## Net spin moment per atom, surface energy and mean nearest-neighbour distance in a set of films with (110) faces

This table collects PBEsol results for the net spin moment per atom, surface energy and mean nearest-neighbour distance of 13 films with (110) faces. I performed the calculations with the unnamed plane-wave code.

```
crystal       crystal structure    film  net moment per atom (μB)  surface energy (J/m²)  mean nearest-neighbour distance (Å)
NiAsO4(110)              I4_1md  13.2 Å                     0.163                   0.73                               1.8190
NiMoO4(110)                Cmcm   4.7 Å                     0.333                   0.52                               1.8387
TaCrO4(110)              I4_1md   4.6 Å                     0.500                   1.26                               1.8650
EuO(110)              rock salt   3.5 Å                     3.467                   0.91                               2.2238
CoCu2(110)               I4/mmm   3.5 Å                     0.604                   2.05                               2.3592
VAlCo2(110)             Heusler   6.0 Å                     0.024                   2.43                               2.3853
CoNiCu(110)                I4mm   7.0 Å                     0.780                   2.48                               2.3868
FeNi2(110)               I4/mmm   8.7 Å                     1.347                   2.71                               2.4305
Ti2Co(110)               I4/mmm  10.4 Å                     0.022                   2.17                               2.4490
MnNi2Sn(110)            Heusler   6.3 Å                     1.103                   1.51                               2.5117
NiPd(110)                P4/mmm   7.5 Å                     0.561                   2.10                               2.5263
Cr3Te4(110)                C2/m   3.7 Å                     1.429                   0.56                               2.6012
GdS(110)              rock salt   7.8 Å                     3.511                   1.22                               2.7123
```

The surface energy ranges from 0.52 J/m² for NiMoO4(110) to 2.71 J/m² for FeNi2(110). Sorting the crystals by surface energy reveals no clear pattern in the mean nearest-neighbour distance. The 4 crystals that contain oxygen have a mean surface energy of 0.85 J/m², against 1.91 J/m² for the rest.